The band gaps of crystals that contain selenium compared

The band gaps of 9 crystals that contain selenium were calculated with PBE in FLEUR MaX-R8.1, and the results are collected in the following table. Before these calculations, the structures were relaxed with PBEsol, a different method. The mean atomic mass is simply obtained from the formula of each crystal, not from the calculations.

```
crystal            mean atomic mass (u)  band gap (eV)
Na2Li2SeO (R3m)                   25.81            1.7
Li6Sb2Se3S3 (P1)                  44.16            1.9
Zn6TeSeS4 (P3m1)                  60.59            0.3
NaPTeSe (R3m)                     65.13            0.7
NiSe (NiAs type)                  68.83            0.0
CuSe (P6_3/mmc)                   71.26            0.0
ScBiSeO2 (Cmcm)                   72.98            1.0
KAg3Se2 (C2/m)                    86.77            0.0
NaAuSe (P6_3/mmc)                 99.64            0.0
```

There is a general tendency for the band gap to be smaller in crystals whose mean atomic mass is higher, even if not every pair follows it. ScBiSeO2 and Zn6TeSeS4 go against this tendency. ScBiSeO2 has the higher mean atomic mass (72.98 u against 60.59 u), yet its band gap is larger: 1.0 eV against 0.3 eV.